The table below collects the formation energy and lattice parameter a for 17 crystals of space group Pm-3m that contain selenium, computed with PBEsol in SIESTA. Keep in mind that the mean atomic mass is not an output of the calculations, because the formula fixes it.

```
crystal   formation energy (eV/atom)  a (Å)  mean atomic mass (u)
Sr4SeS3                       -2.322   6.05                    66
La4SeS3                       -2.224   5.89                    91
La4Se3S                       -2.103   6.00                   103
Ba4TeSe3                      -2.095   6.67                   114
Ca4TeSe3                      -2.026   6.01                    66
Ba4Te3Se                      -1.938   6.86                   126
Ca3SnSe4                      -1.745   5.92                    69
Mg4TeSe3                      -1.169   5.62                    58
Mg3ZnSe4                      -1.087   5.44                    57
CaSn3Se4                      -0.912   5.98                    89
Pb4SeS3                       -0.618   6.00                   125
Sn4SeS3                       -0.518   5.84                    81
AlIn3Se4                      -0.442   5.79                    86
Al3InSe4                      -0.435   5.58                    64
Cd4TeSe3                      -0.430   5.76                   102
Zn4TeSe3                      -0.295   5.43                    78
Pt4Se3S                        0.030   5.18                   131
```

Nothing in the table has a formation energy above that of Pt4Se3S, 0.030 eV/atom, or below that of Sr4SeS3, -2.322 eV/atom. Broadly, crystals with a higher formation energy have a smaller lattice parameter a, though not every pair follows this. Take Ba4Te3Se and La4SeS3, though. The formation energy of Ba4Te3Se is higher, -1.938 eV/atom to -2.224 eV/atom, but its lattice parameter a, at 6.86 Å, is larger than the 5.89 Å of La4SeS3.